Listed below are 13 point defects in crystals that contain bromine together with their gap between filled and empty levels and maximum atomic spin moment. These values were obtained from PBEsol calculations in GPAW.

| crystal | crystal structure | defect | gap between filled and empty levels (eV) | max. spin moment of an atom (μB) |
|---|---|---|---|---|
| Cs3ZnBr5 | I4/mcm | Cu-doped, cell of 36 atoms | 0.00 | 0.43 |
| RbBr | rock salt | 6.25% S | 0.00 | 0.43 |
| CuBr | zinc blende | Ni-doped, cell of 32 atoms | 0.00 | 0.73 |
| CsBr | rock salt | Cs vacancy, cell of 31 atoms | 0.00 | 0.08 |
| Cs2SnBr6 | Fm-3m | Cs vacancy, cell of 35 atoms | 0.00 | 0.03 |
| Ag2BrCl | R-3m | Hg-doped, cell of 28 atoms | 0.00 | 0.23 |
| Cs2Mg2I3Br3 | P-6m2 | Mg vacancy, cell of 29 atoms | 0.00 | 0.21 |
| Cs3I2Br | Cmmm | I vacancy, cell of 23 atoms | 0.00 | 0.01 |
| Cs3RbI2Br2 | R-3m | Br vacancy, cell of 31 atoms | 0.05 | 0.01 |
| Sb2S2IBr | – | 16.7% Se, sheet | 0.10 | 0.16 |
| K2BrCl | P4/mmm | Br vacancy, cell of 31 atoms | 0.20 | 0.01 |
| Cs2BrCl | P4/mmm | Cl interstitial, +1.2% biaxial strain in the (001) plane, cell of 33 atoms | 0.41 | 0.20 |
| KBrO4 | I4_1/a | Ba-doped, cell of 24 atoms | 0.56 | 0.23 |

The values of gap between filled and empty levels do not follow those of maximum atomic spin moment in any recognizable pattern here.